## Films with (100) faces compared by ionisation energy, minimum direct gap and electron affinity

For 9 films with (100) faces, we calculated the ionisation energy, minimum direct gap and electron affinity with rSCAN in VASP 6.6.1, and the results are listed in the table. Before these calculations, the structures had been relaxed with r2SCAN, which is not the method used for the values here.

\begin{tabular}{lrrrrr}
\hline
crystal & crystal structure & film & ionisation energy (eV) & minimum direct gap (eV) & electron affinity (eV) \\
\hline
BSbO4(100) & I-4 & 4.8 Å & 6.62 & 3.9 & 2.7 \\
BaCdAsF(100) & P4/nmm & 6.6 Å & 3.68 & 1.0 & 2.8 \\
HfO2(100) & Pca2\_1 & 5.2 Å & 7.79 & 4.6 & 3.2 \\
Mg5Te3Se2(100) & C2/m & 9.2 Å & 5.47 & 2.0 & 3.4 \\
GaB2N3(100) & Imm2 & 6.8 Å & 6.00 & 2.6 & 3.6 \\
Sc2GeTe4(100) & I-4m2 & 5.8 Å & 5.14 & 1.4 & 4.2 \\
ZrSO(100) & P4/nmm & 3.6 Å & 6.75 & 2.6 & 4.4 \\
AlIn2Sb3(100) & I-4m2 & 6.8 Å & 4.92 & 0.9 & 4.6 \\
HfSnO4(100) & Cmmm & 10.1 Å & 7.60 & 1.7 & 6.0 \\
\hline
\end{tabular}

The largest minimum direct gap in the table belongs to HfO2(100), at 4.6 eV, and the smallest to AlIn2Sb3(100), at 0.9 eV. In most cases, going to a crystal with a larger minimum direct gap also brings a higher ionisation energy. GaB2N3(100) and HfSnO4(100) run against this: GaB2N3(100) has the larger minimum direct gap (2.6 eV against 1.7 eV), yet its ionisation energy is lower (6.00 eV against 7.60 eV).